### Computed effective electron mass and band gap for a set of crystals of space group Fmmm that contain oxygen

Each row gives the calculated effective electron mass and band gap for one of 9 crystals of space group Fmmm that contain oxygen. The calculations used PBEsol, run in VASP.

| crystal | electron mass (mₑ) | band gap (eV) |
|---|---|---|
| LaTaN2O | 0.34 | 0.6 |
| Li2CuAuO2 | 0.44 | 1.2 |
| Li2AgAuO2 | 0.74 | 1.4 |
| SnSiO4 | 0.52 | 2.3 |
| ZrSi4GeSn2O16 | 0.33 | 2.4 |
| Ba2ZrHf2TiPb2O12 | 0.78 | 2.8 |
| HfGeO4 | 0.72 | 3.9 |
| ZrSiO4 | 0.98 | 4.2 |
| HfSiO4 | 0.77 | 4.3 |

No crystal in the table exceeds the effective electron mass of ZrSiO4, which is 0.98 mₑ. None falls below that of ZrSi4GeSn2O16, which is 0.33 mₑ. Where the effective electron mass is larger, the band gap is mostly larger too. Li2CuAuO2 and ZrSi4GeSn2O16 depart from this. Li2CuAuO2 has the larger effective electron mass (0.44 mₑ against 0.33 mₑ), yet its band gap is smaller (1.2 eV against 2.4 eV). With almost equal effective electron masses, 0.78 mₑ for Ba2ZrHf2TiPb2O12 and 0.77 mₑ for HfSiO4, the two crystals still differ markedly in band gap: 2.8 eV against 4.3 eV. Calculations of this kind do not show whether all of these crystals can be made. Some exist only on paper.